# Computed ionisation energy, electron affinity and band gap for a set of single layers

Below we give the ionisation energy, electron affinity and band gap for 6 single layers, as calculated with revPBE+D3(BJ) in VASP 6.6.1. All calculations use structures that we first relax with PBE+D3(BJ).

| crystal | ionisation energy (eV) | electron affinity (eV) | band gap (eV) |
|---|---|---|---|
| GaInSeS | 5.765 | 4.32 | 1.4 |
| As2Se3 | 5.001 | 4.21 | 0.8 |
| BiSb5Te6Se3 | 4.852 | 4.14 | 0.7 |
| ZnGa2S4 | 5.163 | 3.83 | 1.3 |
| GaSe | 5.757 | 3.66 | 2.1 |
| SnO | 5.326 | 2.22 | 3.1 |

The ionisation energy ranges from 4.852 eV for BiSb5Te6Se3 to 5.765 eV for GaInSeS. The band gap and the ionisation energy follow a common trend: where the band gap is larger, the ionisation energy is usually higher too. SnO and GaInSeS illustrate a departure: the band gap is 3.1 eV for SnO and 1.4 eV for GaInSeS, but the ionisation energy of SnO (5.326 eV) is lower than that of GaInSeS (5.765 eV). We split the table into the 3 crystals that contain gallium and the others. Their mean ionisation energy is 5.562 eV and 5.060 eV, respectively.